The table below lists the calculated effective hole mass and band gap of 16 crystals that contain nitrogen, obtained with SCAN in VASP 6.6.1. Before these calculations, all structures were relaxed with a different method, PBEsol.

```
crystal      structure  hole mass (mₑ)  band gap (eV)
TaRuCN             R3m            0.09           0.37
TaSbN2O           Fmmm            0.13           0.35
AlBAsN             R3m            0.30           0.55
B2PN              P3m1            0.31           0.50
YSc2N3          P4/mmm            0.35           0.30
YScN2            Fd-3m            0.36           0.34
AlBPN           Pmc2_1            0.38           0.98
YSc2GaN4          Pmmm            0.40           0.94
Zr3Sn3N8          R-3m            0.45           0.42
Sc3Al2N5          R-3m            0.46           0.86
AlGa9In2N12       P31m            0.48           1.81
Sc3GaIn3N7         R3m            0.48           1.03
YScGaN3           P3m1            0.66           1.20
Sc2AlInN4         R-3m            0.67           1.80
ScAlGaN3          P3m1            0.71           1.79
Zn3AlGaN4           Cc            1.09           1.10
```

Band gap and effective hole mass tend to move together here, a larger band gap mostly coming with a larger effective hole mass. AlGa9In2N12 runs against this trend. Its band gap is larger than that of Zn3AlGaN4 (1.81 eV against 1.10 eV), yet its effective hole mass is smaller (0.48 mₑ against 1.09 mₑ). Turning to TaRuCN and YSc2N3, we meet another exception. The band gap is larger for TaRuCN (0.37 eV) than for YSc2N3 (0.30 eV), yet the effective hole mass of TaRuCN is smaller, at 0.09 mₑ compared with 0.35 mₑ for YSc2N3. At the top of the range stands Zn3AlGaN4, with an effective hole mass of 1.09 mₑ. At the bottom stands TaRuCN, with 0.09 mₑ.